### Overview of degree of spin polarisation near the Fermi level and maximum atomic spin moment in crystals that contain copper

The table below lists the degree of spin polarisation near the Fermi level and maximum atomic spin moment of 12 crystals that contain copper, all calculated with PW91 in FLEUR. Structure relaxation was done in an earlier step, using PBEsol.

```
crystal	structure	degree of spin polarisation (%)	max. spin moment of an atom (μB)
Al5CoCu3	P2/m	12	0.6
GdAl3Cu	I4mm	17	7.0
ZnCo3NiCu3	P-6m2	53	1.5
Mn3CuO4	R-3m	54	3.9
CoCuPd	P-3m1	62	1.8
CoCu	Cmmm	64	1.6
Ni3Cu	I4/mmm	66	0.5
CoCu5	R-3m	66	1.4
Co2Cu	I4/mcm	71	1.7
CoNiCu	Imm2	73	1.7
Co3Ni3Cu2	P-4m2	74	1.7
Pr2CuO4	I4/mmm	98	1.7
```

- If you sort by maximum atomic spin moment, GdAl3Cu comes out on top with 7.0 μB, while Ni3Cu sits at the bottom with 0.5 μB.
- For these crystals, degree of spin polarisation near the Fermi level and maximum atomic spin moment vary largely independently of each other.
- Grouping the rows helps here: the crystals that contain cobalt, 8 in all, have a mean maximum atomic spin moment of 1.5 μB, and the others have a mean of 3.3 μB.